This table holds calculated values of the minimum direct gaps for 10 crystals that contain niobium. The calculations were done in GPAW 26.7.0 at the r2SCAN level. The mean atomic mass is simply worked out from the formula, so it is not a result of the calculations.

| crystal | structure | mean atomic mass (u) | minimum direct gap (eV) |
|---|---|---|---|
| TaNbS5 | P2_1/m | 62.02 | 1.241 |
| Nb2Pd3S8 | Pbam | 58.58 | 0.979 |
| HfNbNO3 | P2_1 | 55.57 | 2.955 |
| AgNbO3 | P4/mbm | 49.75 | 1.310 |
| AgNbO3 | R3c | 49.75 | 2.455 |
| Y2TaNbO8 | Immm | 48.30 | 2.883 |
| K3TaNb2O9 | P4/mmm | 41.87 | 2.457 |
| Nb2O5 | Cm | 37.97 | 3.171 |
| Nb2O5 | C2/c | 37.97 | 3.186 |
| K3NbO8 | I-42m | 28.18 | 3.485 |

K3NbO8 has the largest minimum direct gap of the table, 3.485 eV. At the other end is Nb2Pd3S8, with 0.979 eV. There is a general tendency for the mean atomic mass to be lower in crystals whose minimum direct gap is larger. Compare HfNbNO3 with K3TaNb2O9. Although the minimum direct gap of HfNbNO3 (2.955 eV) is larger than that of K3TaNb2O9 (2.457 eV), the mean atomic mass of HfNbNO3 (55.57 u) is higher than that of K3TaNb2O9 (41.87 u).